## Point defects in crystals that contain oxygen, calculated maximum atomic spin moment and gap between filled and empty levels

For 15 point defects in crystals that contain oxygen, GPAW calculations at the r2SCAN level give the maximum atomic spin moment and gap between filled and empty levels shown below.

```
crystal,crystal structure,defect,max. spin moment of an atom (μB),gap between filled and empty levels (eV)
ZrHfO4,Pban,"In-doped, cell of 24 atoms",0.1,0.000
Zr3HfO8,I-42m,16.7% Y,0.1,0.000
GeSnO4,I-4m2,"In-doped, cell of 30 atoms",0.1,0.000
AlCuO2,P6_3/mmc,"Cd-doped, cell of 32 atoms",0.1,0.000
Mg3ZnGe2O8,R-3m,"Sb-doped, cell of 28 atoms",0.2,0.000
NaIO4,I4_1/a,"F-doped, cell of 24 atoms",0.2,0.835
Zn2Ni3O8,P6_3mc,"Zn vacancy (4-fold site), cell of 25 atoms",0.3,0.054
ZnSiO3,R32,"Si vacancy, cell of 39 atoms",0.3,0.000
Rb3NbO8,I-42m,"Rb interstitial, cell of 25 atoms",0.4,1.907
SnSiO4,P-42_1m,"Sn vacancy, cell of 23 atoms",0.4,0.035
MgSiAs2O8,Amm2,"As vacancy (site 1 of 2), cell of 23 atoms",0.6,0.000
LiTaO3,R-3,25% W,0.7,0.585
Al2O3,R-3c,"V-doped, cell of 40 atoms",1.8,1.139
Nb2O5,C2/m,12.5% Ru,1.9,0.949
MnWO4,P2/c,"W vacancy, cell of 23 atoms",3.7,0.369
```

A larger gap between filled and empty levels tends to go with a larger maximum atomic spin moment. Against this tendency, the gap between filled and empty levels of F-doped NaIO4 exceeds that of the As vacancy in MgSiAs2O8 (0.835 eV against 0.000 eV), while its maximum atomic spin moment is smaller: 0.2 μB against 0.6 μB.